### Point defects in crystals that contain oxygen: gap between filled and empty levels and maximum atomic spin moment

Using SIESTA with PW91, we calculated the gap between filled and empty levels and maximum atomic spin moment for 10 point defects in crystals that contain oxygen. The table shows what came out. The calculations start from structures that had already been relaxed with PBEsol.

| crystal | crystal structure | defect | gap between filled and empty levels (eV) | max. spin moment of an atom (μB) |
|---|---|---|---|---|
| Mg2TaMoO6 | R3 | Mo vacancy, cell of 39 atoms | 0.06 | 1.5 |
| SiO2 | Ima2 | 6.25% N | 0.86 | 0.7 |
| AgMo2BiO8 | I-4 | V-doped, cell of 24 atoms | 0.00 | 0.2 |
| NiO | R-3m | O vacancy, cell of 27 atoms | 0.53 | 1.4 |
| MgGaInO4 | R3m | 6.25% N | 0.00 | 0.6 |
| Cr2O3 | R-3c | Cr interstitial, cell of 41 atoms | 0.03 | 2.6 |
| Mg3Zn4O7 | R3m | Zn vacancy (site 1 of 4), cell of 41 atoms | 0.00 | 0.4 |
| MgGeO3 | R-3 | Ge vacancy, cell of 39 atoms | 0.00 | 0.6 |
| LaYTa2O8 | C2 | Mo-doped, cell of 48 atoms | 0.40 | 0.7 |
| Sc2Zn2GaInO8 | Cm | Sc vacancy (site 1 of 2), cell of 27 atoms | 0.00 | 0.6 |

Crystals with a larger gap between filled and empty levels mostly have a larger maximum atomic spin moment as well. SiO2 with 6.25% N and the Cr interstitial in Cr2O3 go against this. Although SiO2 with 6.25% N has the larger gap between filled and empty levels of the two, 0.86 eV against 0.03 eV, its maximum atomic spin moment is smaller, 0.7 μB against 2.6 μB. The mean gap between filled and empty levels is 0.01 eV for the 4 crystals that contain magnesium and 0.30 eV for those that do not.